### Maximum gap near the Fermi level and substitution energy of point defects in crystals that contain silicon

For 11 point defects in crystals that contain silicon we calculated the maximum gap near the Fermi level and substitution energy with r2SCAN+rVV10 in the unnamed plane-wave code, and the results are gathered in the table below.

```
crystal     crystal structure                                                              defect  max. gap near the Fermi level (eV)  substitution energy (eV)
Cu2SiS3                    Cc                                          In-doped, cell of 36 atoms                                 1.5                      0.32
SiN2                     Pa-3                                          Co-doped, cell of 48 atoms                                 2.6                      3.17
CdSiP2                  I-42d                                          Ni-doped, cell of 32 atoms                                 0.9                      2.04
ZnAg2SiO4                  Pc                                          Hg-doped, cell of 32 atoms                                 0.7                      3.10
TiSiC2                    R3m  Zr-doped, −1% biaxial strain in the (0001) plane, cell of 64 atoms                                 1.5                      0.68
Si3PbC4                  P3m1                                          Ta-doped, cell of 32 atoms                                 1.0                     -3.60
BaSi2                    Pnma                                          Fe-doped, cell of 48 atoms                                 0.4                      2.75
In2Si2O7                 C2/m                                          Bi-doped, cell of 33 atoms                                 3.6                      1.43
Si3N4                  P6_3/m                                           C-doped, cell of 42 atoms                                 2.8                      3.66
SiC               zinc blende                                          Fe-doped, cell of 54 atoms                                 0.7                      3.79
ZnCu2SiTe4              I-42m                                          Sn-doped, cell of 32 atoms                                 0.3                     -0.23
```

No clear trend links the maximum gap near the Fermi level to the substitution energy in the data shown here. The maximum gap near the Fermi level ranges from 0.3 eV for Sn-doped ZnCu2SiTe4 up to 3.6 eV for Bi-doped In2Si2O7.